Here we list effective electron mass and minimum direct gap for 9 crystals of space group P-4m2. The calculations used PBE and were run in GPAW. The structures used here come from an earlier relaxation with PBEsol. The column for mean atomic mass is taken from the formula. No calculation was needed for it.

```
crystal	electron mass (mₑ)	mean atomic mass (u)	minimum direct gap (eV)
Zr3HfO8	0.8	48.35	4.159
ScAlN2	0.6	24.99	2.917
ScAlAs2	0.5	55.45	1.289
ScAlP2	0.5	33.47	1.350
ZnBeS2	0.4	34.63	3.322
AlInP2	0.3	50.94	1.763
Mg2TeS	0.3	52.07	1.804
InBN2	0.2	38.41	0.882
Cs2Ge2I3Cl3	0.1	89.81	0.411
```

The minimum direct gap is largest for Zr3HfO8 and smallest for Cs2Ge2I3Cl3. The values are 4.159 eV and 0.411 eV. The table shows a trend. Where the effective electron mass is larger, the minimum direct gap is mostly larger. One exception is ScAlAs2. It has a larger effective electron mass than Mg2TeS (0.5 mₑ against 0.3 mₑ), but its minimum direct gap is smaller (1.289 eV against 1.804 eV). In the series ScAlN2 2.917 eV, ScAlP2 1.350 eV, ScAlAs2 1.289 eV, one element moves down its group. The minimum direct gap falls at each step.